### Formation energy, density of states near the Fermi level and band gap of crystals that contain arsenic

The formation energy, density of states near the Fermi level and band gap given here for 11 crystals that contain arsenic were obtained by calculation, using r2SCAN as implemented in GPAW.

```
crystal            formation energy (eV/atom)  DOS within 0.2 eV of the Fermi level (states/eV per atom)  band gap (eV)
Cd4As2Se (P-6m2)                       -0.252                                                      0.065           0.00
In4Sb3As (Cmmm)                         0.135                                                      0.523           0.00
WAs (I4_1md)                            0.133                                                      0.588           0.00
NbAsP (C2/m)                           -0.692                                                      0.108           0.00
In4AsN3 (Cm)                            0.033                                                      0.090           0.00
InBAs2 (R3m)                            0.153                                                      0.049           0.00
ScAs (rock salt)                       -1.622                                                      0.107           0.00
SbAs (R3m)                             -0.008                                                      0.073           0.00
TaNbBiAs (Cm)                          -0.164                                                      0.233           0.00
CuAsTe2 (R-3m)                          0.052                                                      0.337           0.00
Be3InAs2P (P-6m2)                      -0.086                                                      0.291           0.00
```

Knowing the density of states near the Fermi level of a crystal in this set does not tell you much about its formation energy. Although NbAsP and ScAs are almost equal in density of states near the Fermi level (0.108 states/eV per atom against 0.107 states/eV per atom), the formation energy of NbAsP is -0.692 eV/atom and that of ScAs is -1.622 eV/atom.